Films with (11-20) faces: electron affinity and band gap

The following table holds calculated electron affinity and band gap for 6 films with (11-20) faces. We run all calculations with r2SCAN in VASP 6.6.1.

<table>
<tr><th>crystal</th><th>crystal structure</th><th>film</th><th>electron affinity (eV)</th><th>band gap (eV)</th></tr>
<tr><td>Al3As2P(11-20)</td><td>P3m1</td><td>9.9 Å</td><td>4.488</td><td>1.223</td></tr>
<tr><td>InB3Sb2P2(11-20)</td><td>R3m</td><td>9.3 Å</td><td>4.359</td><td>0.547</td></tr>
<tr><td>TiO2(11-20)</td><td>P6_222</td><td>12.4 Å</td><td>3.984</td><td>3.646</td></tr>
<tr><td>InAs(11-20)</td><td>wurtzite</td><td>8.6 Å</td><td>3.947</td><td>1.391</td></tr>
<tr><td>SrCuSb(11-20)</td><td>P6_3/mmc</td><td>8.9 Å</td><td>2.660</td><td>1.053</td></tr>
<tr><td>K2PtC2(11-20)</td><td>P-3m1</td><td>5.1 Å</td><td>0.341</td><td>0.854</td></tr>
</table>

In this table, band gap and electron affinity show no clear relation.